The table lists formation energy, transverse speed of sound and longitudinal speed of sound for 18 crystals that contain barium, calculated with MACE-MPA-0 in MACE. The mean atomic mass in the table comes from the formula of each crystal rather than from the calculations.

```
crystal              structure  mean atomic mass (u)  formation energy (eV/atom)  transverse speed of sound (km/s)  longitudinal speed of sound (km/s)
Ba3HfNb2O9              P4/mmm                    61                      -3.109                               3.3                               6.097
BaZrAl4SiGe3                Pm                    58                      -0.229                               2.5                               4.825
BaSrHfTiO6                 I-4                    55                      -3.383                               3.8                               6.533
Ba2RuPbO6                 C2/m                    68                      -1.770                               2.5                               4.637
Ba4HfNb3O12              Im-3m                    60                      -3.043                               3.3                               6.039
Ba4TaGaO8                 C2/m                    66                      -2.822                               2.7                               4.907
BaZrAl2O6               P4/mmm                    38                      -2.958                               4.4                               7.459
BaSr2Sn3O9                Cmmm                    54                      -2.336                               3.6                               6.248
Ba2TiRuO6               P4/mmm                    52                      -2.546                               3.5                               6.436
BaAgBi                P6_3/mmc                   151                      -0.666                               1.6                               2.723
BaHfS3        cubic perovskite                    82                      -1.817                               2.6                               4.657
BaSrAu4O8                  I-4                    81                      -1.200                               2.0                               3.840
Ba2GeSnO6               P4/mmm                    56                      -2.263                               3.6                               6.098
Ba2SrBiP                P4/mmm                   120                      -0.909                               1.6                               3.104
Ba2SrHf3O9                Pmm2                    69                      -3.526                               3.5                               6.036
BaSrMg4Bi4               P-3m1                   116                      -0.600                               1.9                               3.274
BaNb2PbO6               P4/mmm                    63                      -2.495                               2.8                               5.750
Ba3Hf2SnO9              P4/mmm                    69                      -3.130                               3.4                               5.931
```

Separating the table into crystals that contain bismuth and those that do not gives mean transverse speeds of sound of 1.7 km/s for the 3 in the first group and 3.2 km/s for the rest. As a rule, though not without exceptions, the longitudinal speed of sound is higher for crystals whose transverse speed of sound is higher. A departure from this pattern is seen for Ba2GeSnO6 and Ba2TiRuO6. Their transverse speeds of sound are 3.6 km/s and 3.5 km/s, so Ba2GeSnO6 has the higher transverse speed of sound, but the longitudinal speeds of sound are 6.098 km/s and 6.436 km/s, so the longitudinal speed of sound of Ba2GeSnO6 is lower.